# Calculated formation energy and Fermi velocity of crystals of space group R3m

Consider the following 7 crystals of space group R3m. Their formation energy and Fermi velocity were calculated using the unnamed plane-wave code at the r2SCAN+SOC level, and the results are given in the table. The mean atomic mass is not a result of the calculations. It follows directly from the chemical formula.

```
crystal  formation energy (eV/atom)  mean Fermi velocity (×10⁵ m/s)  mean atomic mass (u)
MoSiC2                         0.22                           3.139                 37.01
V2GaC                         -0.60                           3.251                 45.90
MoGeC2                         0.54                           3.236                 48.15
Nb2GaC                        -0.63                           4.939                 66.89
GaMo2C                        -0.15                           4.745                 68.41
TaMoC2                         0.08                           3.817                 75.23
Ta2GaC                        -0.61                           5.228                110.91
```

Crystals with a higher formation energy tend, on the whole, to have a lower Fermi velocity. This does not hold for every pair. Although the formation energy of MoGeC2 (0.54 eV/atom) is higher than that of MoSiC2 (0.22 eV/atom), the Fermi velocity of MoGeC2 is higher: 3.236 ×10⁵ m/s against 3.139 ×10⁵ m/s.